For 9 crystals that contain zinc, we calculated the maximum zone-centre phonon frequency without LO shift and elastic constant C13 with PBEsol, running VASP 6.6.1. Here is what came out.

```
crystal     structure  max. phonon at Γ, no LO shift (cm⁻¹)  C13 (GPa)
MnZnC2O6          R-3                               1401.08         79
Zn2Al3InO8       R-3m                                691.26        106
ZnCdGe2O6          R3                                673.00         82
Mg4ZnSnO6       P-3m1                                631.45         80
Zn3Be2Se4S      I-4m2                                540.88         58
Zn2PI            P3m1                                351.55          8
ZnAlSbSe          R3m                                344.73         32
RbZn4As3       P4/mmm                                226.17         20
Zn2CdSb2        P-3m1                                158.75         36
```

- As a rough rule here, the higher the elastic constant C13, the higher the maximum zone-centre phonon frequency without LO shift.
- Zn2CdSb2 and Zn2PI go against this. The elastic constant C13 of Zn2CdSb2 is higher (36 GPa versus 8 GPa), but its maximum zone-centre phonon frequency without LO shift, 158.75 cm⁻¹, is lower than the 351.55 cm⁻¹ of Zn2PI.
- The same happens with ZnCdGe2O6 and MnZnC2O6. At 82 GPa, ZnCdGe2O6 has the higher elastic constant C13 (79 GPa for MnZnC2O6), and still its maximum zone-centre phonon frequency without LO shift of 673.00 cm⁻¹ is lower than the 1401.08 cm⁻¹ found for MnZnC2O6.

These calculations don't settle whether each crystal can be made. A few of them exist only on paper so far.